**Computed formation energy and volume per atom of crystals that contain palladium**

We calculated the formation energy and volume per atom of 13 crystals that contain palladium with MACE-MPA-0, using MACE 0.3.16, and collected the results in the table below. The mean atomic mass in the table comes straight from the formula, not from the calculations.

| crystal | structure | formation energy (eV/atom) | volume per atom (Å³) | mean atomic mass (u) |
|---|---|---|---|---|
| CsRbHgPdI6 | P4_2/mmc | -0.9070 | 45.65 | 128.7 |
| Pd2Si | P-62m | -0.6882 | 14.46 | 80.3 |
| Pd5PtSiGe2 | Pm | -0.5651 | 15.24 | 100.1 |
| Zr2Pd | I4/mmm | -0.5041 | 20.00 | 96.3 |
| CoNiPd2Si2Ge2 | Pm | -0.3850 | 14.11 | 66.5 |
| PdTe2 | CdI2 type | -0.3679 | 25.41 | 120.5 |
| CuPd2Sn | Pmmm | -0.3493 | 15.97 | 98.8 |
| PdPt3TeS3 | Pm | -0.3484 | 20.73 | 114.4 |
| PdBi2 | Pnnm | -0.2257 | 27.31 | 174.8 |
| FePd2Pt3 | Pmmm | -0.1175 | 15.04 | 142.3 |
| Co4PdPt2Rh | P2/m | 0.0170 | 13.46 | 104.4 |
| CoPd | R-3m | 0.1014 | 13.46 | 82.7 |
| NiPd5C2 | C2 | 0.2338 | 12.98 | 76.9 |

For the volume per atom, the range runs from 12.98 Å³ for NiPd5C2 up to 45.65 Å³ for CsRbHgPdI6. As a rule of thumb for this table, the larger the volume per atom, the higher the mean atomic mass, although the trend is not strict. The trend does not hold for Zr2Pd and FePd2Pt3. The volume per atom is 20.00 Å³ for Zr2Pd and 15.04 Å³ for FePd2Pt3, while the mean atomic mass is 96.3 u for Zr2Pd, which is lower than the 142.3 u of FePd2Pt3. A further exception shows up for Pd2Si and Co4PdPt2Rh. With 14.46 Å³ against 13.46 Å³, Pd2Si has the larger volume per atom of the two, while its mean atomic mass (80.3 u) is lower than that of Co4PdPt2Rh (104.4 u).